We collect here the formation energy and lattice parameter a of 9 crystals of space group Pm-3n. Each value was computed with r2SCAN using GPAW.

| crystal | formation energy (eV/atom) | a (Å) |
|---|---|---|
| Nb3Ge | -0.3366 | 5.144 |
| Ti3Cu | -0.0526 | 4.976 |
| Nb3Rh | -0.3222 | 5.151 |
| Cr3Pt | 0.2363 | 4.644 |
| Ta3Ga | -0.1198 | 5.171 |
| Ti3Ag | 0.0138 | 5.116 |
| IrMo3 | -0.1031 | 4.971 |
| Ta3Ge | -0.1925 | 5.152 |
| Nb3Co | -0.0148 | 5.055 |

Crystals with a larger lattice parameter a tend to have a lower formation energy. A counterexample is found in Ta3Ga and Nb3Ge. With 5.171 Å against 5.144 Å, Ta3Ga has the larger lattice parameter a. With -0.1198 eV/atom against -0.3366 eV/atom, its formation energy is still higher than that of Nb3Ge. Of the crystals listed, Ta3Ga has the largest lattice parameter a, at 5.171 Å. The smallest lattice parameter a belongs to Cr3Pt, at 4.644 Å.